# Properties of point defects in crystals that contain silver: maximum atomic spin moment, maximum shift of a host atom, outward shift of the neighbours and defect formation energy

The following entries cover 9 point defects in crystals that contain silver. Their maximum atomic spin moment, maximum shift of a host atom, outward shift of the neighbours and defect formation energy are calculated values, obtained with PBEsol in VASP 6.6.1.

```
crystal      crystal structure                                                                        defect  max. spin moment of an atom (μB)  max. shift of a host atom (Å)  mean outward shift of neighbours (Å)  defect formation energy (eV)
Li3Ag3BrCl5               P3m1                                    Ag vacancy (site 2 of 3), cell of 35 atoms                             0.091                           0.28                                  0.03                         0.276
AgPS3                     C2/m                                                   P vacancy, cell of 29 atoms                             0.146                           1.66                                 −0.39                         1.827
GaInAg2Se4                  C2  Se-on-In antisite, +2.4% biaxial strain in the (110) plane, cell of 32 atoms                             0.171                           0.35                                  0.09                         2.619
Na6LiAgS4                 C2/m                                    Na vacancy (4-fold site), cell of 23 atoms                             0.178                           0.76                                  0.28                         3.172
TaAgO3                    R-3c                                                  Ta vacancy, cell of 39 atoms                             0.312                           0.99                                  0.17                        12.723
Al2CoAg                 P4/mmm  Al-on-Co antisite, −2.4% biaxial strain in the (001) plane, cell of 32 atoms                             0.336                           0.13                                  0.13                         1.847
MgAg2SiS4                  I-4                                            Si-on-S antisite, cell of 32 atoms                             0.342                           0.19                                  0.06                         3.575
Ni7Ag                    Fm-3m                         Ni vacancy (next to 2 Ag and 10 Ni), cell of 31 atoms                             0.630                           0.15                                 −0.01                         1.364
Eu2Ag2AsP                P-6m2                                            P-on-As antisite, cell of 24 atoms                             6.576                           0.07                                 −0.07                        −0.083
```

As a rule, though not without exceptions, the crystals whose defect formation energy is higher also have the larger outward shift of the neighbours. One exception is the P vacancy in AgPS3: its defect formation energy of 1.827 eV is higher than the 0.276 eV of the Ag vacancy in Li3Ag3BrCl5, but its outward shift of the neighbours, −0.39 Å, is smaller than that of the Ag vacancy in Li3Ag3BrCl5, 0.03 Å. Although the defect formation energy of the P vacancy in AgPS3 (1.827 eV) is close to that of the Al-on-Co antisite in Al2CoAg (1.847 eV), the outward shift of the neighbours is −0.39 Å for the one and 0.13 Å for the other.

The defects are neutral, and their energies are for atoms exchanged with the pure elements.